This table contains calculated values of density of states at the Fermi level and volume per atom for 12 crystals of three elements. All calculations were done in the unnamed plane-wave code using r2SCAN+rVV10.

```
crystal,structure,DOS at the Fermi level (states/eV per atom),volume per atom (Å³)
MgSiN2,P-6m2,0.61,12.9
LiAuSb,P4/nmm,0.45,22.0
NiRuGe2,P2_1,0.13,13.3
Sn2Sb2O5,P-3m1,0.12,15.7
CdAuSb,P4/nmm,0.31,24.8
SrZr3O6,P4/mmm,0.56,13.8
Ni2SiGe,Pmc2_1,0.28,12.5
AuPdSb,P4/nmm,0.46,20.7
CdSiN2,P-6m2,0.44,14.1
Si4Ge3C,P-43m,0.03,17.9
SrTi3O6,P4/mmm,0.15,11.4
GaAuSb,P4/nmm,0.50,23.2
```

A clear trend of the volume per atom with the density of states at the Fermi level is not found for these crystals. Of all crystals in the table, MgSiN2 has the highest density of states at the Fermi level, at 0.61 states/eV per atom. Si4Ge3C has the lowest, at 0.03 states/eV per atom.